I computed the minimum direct gap, density and lattice parameter a for 7 crystals of space group I4_1md that contain sulfur with r2SCAN, using the unnamed plane-wave code, and collect the results in the following table.

| crystal | minimum direct gap (eV) | density (g/cm³) | a (Å) |
|---|---|---|---|
| Al2S3 | 3.7 | 2.1 | 6.7406 |
| Ga2S3 | 3.1 | 3.2 | 6.7777 |
| Ga2TeS2 | 2.6 | 4.2 | 7.1394 |
| NaLuSeS | 2.3 | 5.7 | 5.5803 |
| In2S3 | 2.3 | 3.5 | 7.2923 |
| LuAgSeS | 2.3 | 7.3 | 5.4582 |
| LuCuSeS | 1.9 | 7.1 | 5.3581 |

The minimum direct gap ranges from 1.9 eV for LuCuSeS up to 3.7 eV for Al2S3. In most cases, the crystal with the higher density has the smaller minimum direct gap. Not every pair follows this. For Ga2TeS2 the density is 4.2 g/cm³ and for In2S3 it is 3.5 g/cm³, so Ga2TeS2 has the higher density, yet the minimum direct gap of Ga2TeS2, 2.6 eV, is larger than that of In2S3, 2.3 eV. Of the crystals in the table, 3 contain selenium. Their mean minimum direct gap is 2.2 eV, against 2.9 eV for the remaining ones. Down the group, the minimum direct gap drops at every step: Al2S3 3.7 eV, Ga2S3 3.1 eV, In2S3 2.3 eV.